This page lists the mean nearest-neighbour distance, maximum zone-centre phonon frequency without LO shift and minimum optical phonon frequency of 11 crystals that contain tungsten. I calculated all values with PBE+D3(BJ) in GPAW.

```
crystal	structure	mean nearest-neighbour distance (Å)	max. phonon at Γ, no LO shift (cm⁻¹)	min. optical phonon at Γ (cm⁻¹)
CrWSe2S2	P3m1	2.3938	457.1	31.5
WGe2	I4/mmm	2.6817	275.5	175.2
W3MoTe2Se6	Pmm2	2.5627	315.8	27.2
WMoTe2S2	P3m1	2.5169	415.1	32.2
WTeSe	P6_3mc	2.6006	280.3	27.5
WMoSe3S	Cm	2.4675	399.6	107.4
Cu2WSe2S2	P2	2.2983	437.9	77.0
WMo3S8	P-6m2	2.4014	470.0	22.7
WMoO4	P-6m2	2.0385	721.8	24.3
WTeS	P-3m1	2.5204	402.3	28.8
Cu2WSe2S2	Fmm2	2.2977	436.2	73.5
```

I see a general tendency for a higher maximum zone-centre phonon frequency without LO shift to go with a smaller mean nearest-neighbour distance. WMo3S8 does not fit the trend. Compared with Cu2WSe2S2 (Fmm2), its maximum zone-centre phonon frequency without LO shift is higher (470.0 cm⁻¹ against 436.2 cm⁻¹), while its mean nearest-neighbour distance is larger (2.4014 Å against 2.2977 Å). The largest mean nearest-neighbour distance in the table belongs to WGe2 (2.6817 Å), the smallest to WMoO4 (2.0385 Å).